Computed mean nearest-neighbour distance, surface energy and density of states near the Fermi level, films that contain germanium

VASP was used with PBEsol to calculate the mean nearest-neighbour distance, surface energy and density of states near the Fermi level of the 10 films that contain germanium tabulated below.

| crystal | crystal structure | film | mean nearest-neighbour distance (Å) | surface energy (J/m²) | DOS within 0.2 eV of the Fermi level (states/eV per atom) |
|---|---|---|---|---|---|
| Li2CdGe2Sn(11-20) | R3m | 8.9 Å | 2.68 | 0.58 | 0.22 |
| NiPtSiGe(110) | P4mm | 9.4 Å | 2.40 | 0.84 | 0.25 |
| Cu3Ge(100) | Pmmn | 8.3 Å | 2.54 | 1.14 | 0.27 |
| LaPtGe(110) | I4_1md | 6.0 Å | 2.61 | 1.15 | 0.69 |
| TiNbGe2(010) | Cmmm | 7.0 Å | 2.61 | 1.31 | 0.77 |
| TiSiGe(100) | C2/m | 13.7 Å | 2.53 | 1.60 | 0.36 |
| NiGe(001) | Pnma | 8.6 Å | 2.33 | 1.67 | 0.49 |
| GdFe2Ge2(100) | I4/mmm | 4.0 Å | 2.43 | 1.73 | 0.85 |
| RhGe(001) | Pnma | 12.9 Å | 2.44 | 1.80 | 0.47 |
| VWSi3Ge(010) | Amm2 | 4.5 Å | 2.49 | 2.13 | 0.97 |

In most cases, the entries with a higher density of states near the Fermi level are also those with a higher surface energy. TiNbGe2(010) and RhGe(001) go against this tendency. The density of states near the Fermi level of TiNbGe2(010) is higher (0.77 states/eV per atom compared with 0.47 states/eV per atom), but its surface energy, at 1.31 J/m², is lower than the 1.80 J/m² of RhGe(001).